## Computed longitudinal speed of sound and bulk modulus: crystals of two elements

The table lists the longitudinal speed of sound and bulk modulus of 11 crystals of two elements, as calculated with PET-OMAD-S in UPET 0.3.1.

```
crystal             longitudinal speed of sound (km/s)  bulk modulus (GPa)
Ge3N4 (P6_3/m)                                     7.4               183.9
PdSi (P2_13)                                       5.2               169.8
ScGa3 (Cu3Au type)                                 4.5                77.8
GaIr (Pnma)                                        4.4               195.0
ZrPt (Cmcm)                                        4.3               167.5
HfAg (P4/nmm)                                      3.9               122.0
YIn (CsCl type)                                    3.7                58.8
Mg3Hg (Cu3Au type)                                 3.6                52.3
Ca5Bi3 (P6_3/mcm)                                  3.5                33.8
RbCl (CsCl type)                                   3.2                19.8
CaAg3 (Cu3Au type)                                 3.1                65.3
```

The highest bulk modulus in the table is found for GaIr (195.0 GPa), the lowest for RbCl (19.8 GPa). In general, the bulk modulus is higher where the longitudinal speed of sound is higher. An exception is found for PdSi and GaIr: the longitudinal speed of sound of PdSi is higher (5.2 km/s against 4.4 km/s), yet its bulk modulus is lower (169.8 GPa against 195.0 GPa). For ScGa3 and ZrPt, too, the tendency does not hold. The longitudinal speed of sound of ScGa3 is higher (4.5 km/s against 4.3 km/s), but a bulk modulus of 77.8 GPa is calculated for ScGa3, which is lower than the 167.5 GPa obtained for ZrPt.